The Poisson's ratio and Young's modulus given here for 9 crystals that contain nitrogen were calculated, with rVV10 as the method and the unnamed code as the code.

| crystal | Poisson's ratio | Young's modulus (GPa) |
|---|---|---|
| BN (wurtzite) | 0.1135 | 839 |
| BN (rock salt) | 0.1898 | 659 |
| BN (P6_3/mmc) | 0.2268 | 221 |
| B6AsN5 (R32) | 0.2516 | 165 |
| PNF2 (Cmc2_1) | 0.2971 | 21 |
| H2C9S2I2N2 (P-1) | 0.3152 | 19 |
| Cu2C2SN2O (Pm) | 0.3490 | 14 |
| Au2C2SN2O (Pm) | 0.3639 | 14 |
| Ag2C2SN2O (Pm) | 0.4015 | 10 |

At the top of the range in Young's modulus sits BN (wurtzite) with 839 GPa, and at the bottom Ag2C2SN2O with 10 GPa. In most cases, the crystal with the higher Young's modulus has the lower Poisson's ratio.

If we take only the 4 crystals that contain boron, the mean Young's modulus is 471 GPa, compared with 16 GPa for the remaining ones. For Cu2C2SN2O 14 GPa, Ag2C2SN2O 10 GPa, Au2C2SN2O 14 GPa, where one element moves down a group, the Young's modulus shows no steady trend.